Electron affinity and minimum direct gap for a set of films with (001) faces

This table holds calculated values of the electron affinity and minimum direct gap for 9 films with (001) faces. All calculations used PBE and were run in GPAW 26.7.0. The crystal structures were relaxed beforehand with LDA, a different method from the one used for these values.

| crystal | crystal structure | film | electron affinity (eV) | minimum direct gap (eV) |
|---|---|---|---|---|
| SiO2(001) | P4_12_12 | 8.5 Å | 4.02 | 3.9 |
| MgO(001) | rock salt | 8.3 Å | 1.47 | 3.7 |
| ZrHfO4(001) | P2_1/c | 10.7 Å | 2.86 | 3.6 |
| TiO2(001) | P4_2/mnm | 8.8 Å | 3.83 | 2.5 |
| Ta2O5(001) | C2/m | 13.8 Å | 4.18 | 2.4 |
| ZnSnO3(001) | C2/m | 17.4 Å | 6.22 | 1.5 |
| PbS(001) | rock salt | 11.7 Å | 3.00 | 1.2 |
| FeS2(001) | – | 8 Å, S at the surface | 3.99 | 0.6 |
| Fe3Se2S4(001) | – | 8 Å, Se at the surface | 3.95 | 0.4 |

The minimum direct gap does not follow the electron affinity in any clear way in this set. Compare SiO2(001) (electron affinity 4.02 eV, minimum direct gap 3.9 eV) with FeS2(001) (electron affinity 3.99 eV, minimum direct gap 0.6 eV): close in the first, clearly apart in the second. ZnSnO3(001) has the largest electron affinity in the table, 6.22 eV, and MgO(001) the smallest, 1.47 eV.